The distance to the site's neighbours and change in volume per atom in the following table are calculated values. They were obtained with SevenNet-l3i5 in SevenNet for 6 tin-doped crystals that contain cobalt.

| crystal | crystal structure | defect | mean distance to neighbours (Å) | change in volume (%) |
|---|---|---|---|---|
| TiNbCo4 | F-43m | Sn-doped, cell of 24 atoms | 2.859 | 1.3 |
| Co | fcc | Sn-doped, cell of 27 atoms | 2.606 | 2.7 |
| AlCo4SiO8 | F-43m | Sn-doped, cell of 28 atoms | 2.089 | 5.0 |
| MnCo2Si | Heusler | Sn-doped, cell of 32 atoms | 2.576 | 2.6 |
| MgCoGeO4 | Imma | Sn-doped, cell of 28 atoms | 2.089 | 2.7 |
| Al2CoRu | Heusler | Sn-doped, cell of 32 atoms | 2.614 | 1.7 |

If you compare the change in volume per atom and the distance to the site's neighbours column, you will see that a larger change in volume per atom mostly goes with a smaller distance to the site's neighbours. One exception is Sn-doped Co, whose change in volume per atom of 2.7 % is larger than the 2.6 % of Sn-doped MnCo2Si, whilst its distance to the site's neighbours, 2.606 Å, is larger than 2.576 Å. With 5.0 %, the change in volume per atom of Sn-doped AlCo4SiO8 is the largest in this table. The change in volume per atom of Sn-doped TiNbCo4, 1.3 %, is the smallest.